For 12 crystals of two elements, the c-axis lattice thermal conductivity at 300 K, maximum zone-centre phonon frequency without LO shift and effective hole mass were calculated with r2SCAN+D3(BJ), using VASP 6.6.1. The values are collected below.

```
crystal            c-axis lattice thermal conductivity at 300 K (W/(m K))  max. phonon at Γ, no LO shift (cm⁻¹)  hole mass (mₑ)
InSe (P-6m2)                                                          1.2                                   229             0.2
MoSe2 (P6_3/mmc)                                                      3.4                                   357             0.9
WS2 (P6_3/mmc)                                                        3.7                                   444             0.6
InSe (R3m)                                                            1.6                                   229             0.2
HfS2 (CdI2 type)                                                      3.0                                   339             0.8
SnSe2 (CdI2 type)                                                     1.6                                   251             0.9
ZrS2 (CdI2 type)                                                      3.8                                   330             0.8
HfSe2 (CdI2 type)                                                     2.1                                   223             0.3
PtO2 (CdI2 type)                                                      5.4                                   575             2.3
GaSe (P-6m2)                                                          1.1                                   310             0.3
MoS2 (P6_3/mmc)                                                       3.9                                   476             0.7
AlSe (P-6m2)                                                          1.6                                   465             0.5
```

The c-axis lattice thermal conductivity at 300 K is highest for PtO2 (5.4 W/(m K)) and lowest for GaSe (1.1 W/(m K)). On the whole, the maximum zone-centre phonon frequency without LO shift rises with the c-axis lattice thermal conductivity at 300 K: where the c-axis lattice thermal conductivity at 300 K is higher, the maximum zone-centre phonon frequency without LO shift tends to be higher too. This does not hold for ZrS2 against AlSe. With 3.8 W/(m K) its c-axis lattice thermal conductivity at 300 K is higher than the 1.6 W/(m K) of AlSe, but its maximum zone-centre phonon frequency without LO shift is lower: 330 cm⁻¹ compared with 465 cm⁻¹. Taking only the 7 crystals that contain selenium, the mean c-axis lattice thermal conductivity at 300 K comes to 1.8 W/(m K), against 4.0 W/(m K) for the remaining ones.